Computed band gaps of crystals that contain indium

I ran LAK calculations in VASP 6.6.1 for 11 crystals that contain indium, and the table gives the resulting band gaps. The crystal structures had been relaxed with r2SCAN before these calculations. The mean atomic mass is not a result of the calculations. It follows directly from the formula.

```
crystal      structure  mean atomic mass (u)  band gap (eV)
InCuAu2Sn4        P2/m                   131           0.00
In2SbAs            R3m                   107           0.00
AlGaInSb3       P6_3mc                    96           0.33
In2TeN            R-3m                    93           0.00
Ba3In2Se3O3       Imm2                    84           0.95
AlGaIn2As4         R3m                    78           0.78
CaIn         CsCl type                    77           0.00
Al5InSb4As2       P3m1                    74           0.97
GaIn4P5           Imm2                    68           1.68
Sc2InN3          P-3m1                    41           1.63
Al3In2B3N8          Pm                    28           2.69
```

Crystals with a larger band gap tend to have a lower mean atomic mass, although the trend is not strict. Compare AlGaInSb3 with CaIn. The band gap is 0.33 eV for AlGaInSb3 and 0.00 eV for CaIn, so it is larger for AlGaInSb3, yet the mean atomic mass of AlGaInSb3, 96 u, is higher than the 77 u of CaIn. Averaged over the 3 crystals that contain nitrogen, the band gap is 1.44 eV. For the rest of the table the mean is 0.59 eV.